### Results for crystals of space group Pnma: minimum direct gaps

For 6 crystals of space group Pnma, the minimum direct gaps were calculated with PBEsol in SIESTA. The values are collected in the following table. Structural relaxation preceded these calculations and was performed with r2SCAN. Unlike the other columns, the mean atomic mass is obtained from the formula rather than from the calculations.

```
crystal  minimum direct gap (eV)  mean atomic mass (u)
LaInO3                       2.8                  60.3
LiTaO3                       2.6                  47.2
NaTaO3                       2.2                  50.4
KTaO3                        1.7                  53.6
GaInO3                       1.7                  46.5
CuSbS2                       0.8                  62.4
```

Among these crystals, LaInO3 has the largest minimum direct gap, at 2.8 eV, and CuSbS2 the smallest, at 0.8 eV. Within this set, the minimum direct gap does not follow the mean atomic mass in any clear way. When one element is exchanged for the next member further down its group, as in LiTaO3 2.6 eV, NaTaO3 2.2 eV, KTaO3 1.7 eV, the minimum direct gap drops each time.